Change in volume per atom and distance to the site's neighbours across a set of point defects in crystals that contain mercury

I ran PBEsol calculations in VASP 6.6.1 for 16 point defects in crystals that contain mercury, and the table gives the resulting change in volume per atom and distance to the site's neighbours.

```
crystal	crystal structure	defect	change in volume (%)	mean distance to neighbours (Å)
CdHgS2	Cm	25% Mn, +0.8% biaxial strain in the (10-10) plane	-1.80	2.40
ZnHg4Se5	R3m	25% Ga	-1.79	2.53
CdHg2S3	P3m1	Ag-doped, cell of 24 atoms	-1.48	2.46
ZnHgS2	P3m1	Ag-doped, cell of 36 atoms	-1.01	2.43
Al2Hg3S6	R3	Mg-doped, cell of 33 atoms	-0.15	2.47
Cd2HgTe3	P3m1	12.5% Ga	-0.11	2.74
Mg3HgSe2S2	P3m1	12.5% As	0.09	2.56
CaHgSO	P6_3mc	In-doped, +1.6% biaxial strain in the (0001) plane, cell of 32 atoms	0.13	2.21
CsHgSb	P6_3/mmc	12.5% Sn	0.31	2.77
Na4HgP2	R-3m	As-doped, cell of 28 atoms	0.94	2.48
Ti2HgSn	Pmmm	25% Bi	1.66	3.00
ZnHgSeS	P3m1	Cl-doped, cell of 36 atoms	1.86	2.78
Hg3Te2Br2	I2_13	Sb-doped, cell of 28 atoms	1.95	2.69
Cd2Hg4Te3S3	P3m1	Bi-doped, cell of 36 atoms	2.00	2.81
HgTe	zinc blende	Bi-doped, cell of 32 atoms	2.26	3.03
Cd2HgTe2Se	P3m1	Br-doped, cell of 24 atoms	2.57	2.93
```

In terms of change in volume per atom, Br-doped Cd2HgTe2Se was at the top with 2.57 % and CdHgS2 with 25% Mn at the bottom with −1.80 %. There was a general tendency for a larger distance to the site's neighbours to go with a larger change in volume per atom. ZnHg4Se5 with 25% Ga and In-doped CaHgSO did not fit this. The distance to the site's neighbours of ZnHg4Se5 with 25% Ga was larger (2.53 Å against 2.21 Å), but its change in volume per atom was smaller, −1.79 % against 0.13 %. I split the table into the 5 crystals that contain tellurium and the remainder. The mean change in volume per atom was 1.73 % for the first group and −0.11 % for the second.